## Comparing nitrogen-doped crystals by substitution energy, maximum gap near the Fermi level and change in volume per atom

Each row of the table is one of 10 nitrogen-doped crystals, with its substitution energy, maximum gap near the Fermi level and change in volume per atom as obtained from PBE calculations in Quantum ESPRESSO 7.5.

```
crystal    crystal structure                                                               defect  substitution energy (eV)  max. gap near the Fermi level (eV)  change in volume (%)
HfO2                P4_2/mnm                                            N-doped, cell of 24 atoms                       5.3                                 2.7                   0.9
La2O3                  P-3m1                                            N-doped, cell of 30 atoms                       5.2                                 2.4                   0.6
Sr2HfTiO6               I4/m                                            N-doped, cell of 40 atoms                       5.3                                 1.6                   0.6
La2Hf2O7               Fd-3m                                            N-doped, cell of 44 atoms                       6.0                                 4.1                   0.3
BaSrTi2O6               P4mm                                            N-doped, cell of 40 atoms                       5.2                                 1.5                   0.1
TiSi4C5                  R3m                                            N-doped, cell of 40 atoms                      -0.9                                 1.2                  -0.3
SiC                     Imm2  N-doped, +2.25% biaxial strain in the (110) plane, cell of 32 atoms                      -0.2                                 0.9                  -0.5
Al2CS                    R3m    N-doped, −2% biaxial strain in the (0001) plane, cell of 28 atoms                      -1.7                                 1.0                  -0.7
ZnS                 wurtzite                                            N-doped, cell of 36 atoms                       3.2                                 2.0                  -2.9
AlGa2AsP2               Imm2                                            N-doped, cell of 30 atoms                       0.5                                 1.0                  -3.9
```

In this table, a higher substitution energy mostly goes along with a larger change in volume per atom. One exception is N-doped ZnS compared with N-doped TiSi4C5: its substitution energy is higher, 3.2 eV against -0.9 eV, but its change in volume per atom of -2.9 % is smaller than the -0.3 % of N-doped TiSi4C5. Taken together, the 5 crystals in the table that contain oxygen have a mean change in volume per atom of 0.5 %. For the other crystals, the mean is -1.7 %. Looking at the change in volume per atom column, N-doped HfO2 comes out on top with 0.9 % and N-doped AlGa2AsP2 at the bottom with -3.9 %. Each defect is treated as neutral, and its energy is taken with the pure elements as the source and destination of the exchanged atoms.